Minimum direct gap, electron affinity and ionisation energy of films that contain tellurium

Each row of the table belongs to one of 6 films that contain tellurium and shows its minimum direct gap, electron affinity and ionisation energy, as PySCF 2.15.1 calculates them with LDA. We use crystal structures that r2SCAN relaxed beforehand.

```
crystal         crystal structure   film  minimum direct gap (eV)  electron affinity (eV)  ionisation energy (eV)
Cd2TeSe(11-20)               P3m1  4.4 Å                      2.2                   3.769                    5.94
CdTe(10-10)              wurtzite  7.9 Å                      1.4                   4.116                    5.52
Ge2TeSe(010)                   Cm  4.0 Å                      1.2                   4.161                    5.04
PdTeSe(11-20)                P3m1  3.9 Å                      0.9                   4.238                    4.78
GeTe(11-20)                   R3m  4.2 Å                      0.8                   4.438                    5.06
InBiTe2(11-20)               R-3m  4.5 Å                      0.7                   4.149                    4.71
```

The minimum direct gap ranges from 0.7 eV for InBiTe2(11-20) to 2.2 eV for Cd2TeSe(11-20). When we move to crystals whose ionisation energy is higher, the minimum direct gap mostly becomes larger too.

GeTe(11-20) runs against this tendency: its ionisation energy is higher than that of Ge2TeSe(010) (5.06 eV against 5.04 eV), yet its minimum direct gap is smaller (0.8 eV against 1.2 eV). Splitting the table, we find a mean minimum direct gap of 1.4 eV for the 3 crystals that contain selenium and of 1.0 eV for all others.